## Results for crystals of two elements: volume per atom and density

We calculate volume per atom and density for 9 crystals of two elements with vdW-DF2, running SIESTA 5.4.2, and list the results below. We take the mean atomic mass from the formula, not from the calculations.

| crystal | structure | volume per atom (Å³) | density (g/cm³) | mean atomic mass (u) |
|---|---|---|---|---|
| ScF3 | ReO3 type | 17.25 | 2.45 | 25.5 |
| YF3 | ReO3 type | 21.60 | 2.80 | 36.5 |
| Si3N4 | P6_3/m | 11.06 | 3.01 | 20.0 |
| Ti8O13 | R-3 | 12.29 | 3.80 | 28.1 |
| CsF | rock salt | 28.17 | 4.48 | 76.0 |
| BiBr3 | P2_1/c | 36.78 | 5.06 | 112.2 |
| ZnO | zinc blende | 13.05 | 5.18 | 40.7 |
| AuO2 | Fd-3m | 17.70 | 7.16 | 76.3 |
| TaCu | NiAs type | 17.42 | 11.65 | 122.2 |

The table shows the volume per atom mostly following the mean atomic mass: higher mean atomic mass, larger volume per atom. Not every pair follows the pattern. For TaCu and CsF, the mean atomic masses are 122.2 u and 76.0 u, so TaCu has the higher mean atomic mass, yet the volumes per atom are 17.42 Å³ and 28.17 Å³, and the volume per atom of TaCu is the smaller one. CsF matches AuO2 closely in mean atomic mass (76.0 u against 76.3 u) but not in volume per atom, where it has 28.17 Å³ against 17.70 Å³. Averaged over the 3 crystals that contain oxygen, the volume per atom is 14.35 Å³, against 22.05 Å³ for the rest. Among these crystals, BiBr3 shows the largest volume per atom (36.78 Å³), while Si3N4 shows the smallest (11.06 Å³).